The table gives bulk modulus, shear modulus, mean nearest-neighbour distance and minimum optical phonon frequency for 13 crystals that contain arsenic, calculated with GFN1-xTB in tblite.

\begin{tabular}{lrrrrr}
\hline
crystal & structure & bulk modulus (GPa) & shear modulus (GPa) & mean nearest-neighbour distance (Å) & min. optical phonon at Γ (cm⁻¹) \\
\hline
B5As2N3 & Imm2 & 242 & 194 & 1.6554 & 185.63 \\
Al5B2As5P2 & R3m & 85 & 24 & 2.2532 & 14.37 \\
Ga2In2AsN3 & Pm & 76 & 28 & 2.0952 & 37.37 \\
Al4AsP3 & P-43m & 70 & 36 & 2.3982 & 97.33 \\
Al4As3P & I-42m & 68 & 31 & 2.3863 & 67.48 \\
Al5As3P2 & Cm & 68 & 32 & 2.3898 & 62.32 \\
Al7As6P & R3 & 68 & 29 & 2.3953 & 76.50 \\
Al4As3P & Cm & 68 & 30 & 2.3875 & 48.21 \\
Ga2In3As2P3 & Imm2 & 65 & 27 & 2.4767 & 35.30 \\
Ga5InAs3P3 & Pm & 65 & 31 & 2.4441 & 39.79 \\
Al3Ga2As4P & Imm2 & 64 & 31 & 2.4211 & 52.39 \\
In7As3P4 & Cm & 61 & 20 & 2.5896 & 26.64 \\
Ga3InSbAs3 & Cm & 59 & 24 & 2.4929 & 22.31 \\
\hline
\end{tabular}

Of all entries, B5As2N3 has the highest shear modulus (194 GPa) and In7As3P4 the lowest (20 GPa). Crystals with a higher minimum optical phonon frequency mostly have a higher shear modulus as well. An exception is Al7As6P. Its minimum optical phonon frequency, 76.50 cm⁻¹, is higher than that of Ga5InAs3P3, 39.79 cm⁻¹, but its shear modulus, 29 GPa, is lower than the 31 GPa of Ga5InAs3P3. Mean shear modulus: 29 GPa for the 10 crystals that contain phosphorus, 82 GPa for the others.